**Bulk modulus, volume per atom and density in crystals that contain mercury**

The table below lists the bulk modulus, volume per atom and density of 19 crystals that contain mercury, all calculated with PBEsol in VASP 6.6.1.

| crystal | bulk modulus (GPa) | volume per atom (Å³) | density (g/cm³) |
|---|---|---|---|
| MnHg (P4/mmm) | 88.71 | 17.20 | 12.34 |
| Hg5TeSe4 (I-4m2) | 49.26 | 30.11 | 7.98 |
| Hg4Te3Se (P-4m2) | 43.89 | 33.19 | 7.91 |
| Hg5TeSe2S2 (Imm2) | 52.18 | 28.62 | 7.85 |
| Hg5SeS4 (I-4m2) | 58.17 | 26.20 | 7.67 |
| ZnHg3Se2S2 (Pm) | 58.49 | 25.51 | 7.24 |
| Li2CuHgSb2 (P3m1) | 55.56 | 20.28 | 7.12 |
| CdHg2Te2S (Imm2) | 46.77 | 31.19 | 7.11 |
| GaAgHg2Te4 (I-4) | 45.38 | 32.13 | 7.04 |
| ZnHgSe2 (P6_3mc) | 55.86 | 25.59 | 6.88 |
| CdHgSeS (P3m1) | 55.32 | 26.88 | 6.55 |
| Cd3Hg3SeS5 (P3m1) | 58.78 | 25.74 | 6.34 |
| Ca2HgSb (Heusler) | 40.59 | 26.93 | 6.20 |
| Cd2HgTeS2 (P3m1) | 52.17 | 27.91 | 6.12 |
| Cs2HgO2 (I4/mmm) | 24.75 | 27.77 | 5.96 |
| Mg2Hg2Te3Se (Pm) | 40.00 | 32.38 | 5.84 |
| Na2ZnHgH6 (Fm-3m) | 52.02 | 10.94 | 4.83 |
| KNaHgTe2 (P-4m2) | 23.87 | 36.41 | 4.72 |
| MgBeHgS3 (P3m1) | 64.86 | 20.48 | 4.46 |

Crystals with a larger volume per atom tend to have a lower bulk modulus, although the relation is not strict. Not every pair follows this rule. With 26.20 Å³ against 10.94 Å³, Hg5SeS4 has a larger volume per atom than Na2ZnHgH6, but its bulk modulus is higher: 58.17 GPa compared with 52.02 GPa. Grouping the table shows a difference in volume per atom: a mean of 31.49 Å³ for the 8 crystals that contain tellurium, and 23.05 Å³ for the rest. The volume per atom ranges from 10.94 Å³ for Na2ZnHgH6 to 36.41 Å³ for KNaHgTe2.